### Defect formation energy, maximum shift of a host atom and outward shift of the neighbours for a set of germanium vacancies

For 12 germanium vacancies, the table gives the defect formation energy, maximum shift of a host atom and outward shift of the neighbours as obtained from PBEsol calculations carried out with VASP.

```
crystal     crystal structure                                                                  defect  defect formation energy (eV)  max. shift of a host atom (Å)  mean outward shift of neighbours (Å)
Si2GeC                    R3m                              Ge vacancy (site 2 of 2), cell of 31 atoms                          -1.1                          0.591                                -0.509
GeTe                      R3m  Ge vacancy, −1.5% biaxial strain in the (0001) plane, cell of 31 atoms                           0.5                          0.138                                -0.011
SiGeSn2                   R3m                                            Ge vacancy, cell of 27 atoms                           1.7                          0.444                                -0.363
Co4Si3Ge                   R3                                            Ge vacancy, cell of 31 atoms                           2.2                          0.113                                -0.046
Si3Ge4Sn3                 R3m                    Ge vacancy (next to 3 Ge and 1 Sn), cell of 29 atoms                           2.3                          0.770                                -0.349
Si5Ge6Sn                 P3m1                              Ge vacancy (site 1 of 6), cell of 35 atoms                           2.6                          2.088                                -0.618
Ni6SiGe                P4/mmm                                            Ge vacancy, cell of 31 atoms                           3.5                          0.053                                -0.019
Si3Ge2SnN8                 Pm                              Ge vacancy (site 2 of 2), cell of 27 atoms                           8.9                          0.422                                 0.202
Si3Ge3N8                   Pm                              Ge vacancy (site 2 of 3), cell of 27 atoms                           9.4                          0.142                                 0.082
Mg2GeSnN4                  Pc                                            Ge vacancy, cell of 31 atoms                           9.9                          0.273                                 0.236
ZrHfGe2O8                 I-4                              Ge vacancy (site 2 of 2), cell of 23 atoms                          11.3                          0.193                                 0.175
SiGe3O8                  C2/m                              Ge vacancy (site 2 of 2), cell of 35 atoms                          11.4                          0.152                                 0.095
```

Crystals with a larger outward shift of the neighbours tend to have a higher defect formation energy as well, although the trend is not without exceptions. An exception is found in the Ge vacancy in GeTe and the Ge vacancy in Si5Ge6Sn, where the crystal with the larger outward shift of the neighbours, the Ge vacancy in GeTe (-0.011 Å against -0.618 Å), has the lower defect formation energy, 0.5 eV against 2.6 eV. A further exception is found for the Ge vacancy in Si3Ge2SnN8 and the Ge vacancy in SiGe3O8. The outward shift of the neighbours of the Ge vacancy in Si3Ge2SnN8 is larger (0.202 Å against 0.095 Å), yet its defect formation energy is lower (8.9 eV against 11.4 eV). The defects considered here are neutral, and their energies refer to atoms exchanged with the pure elements.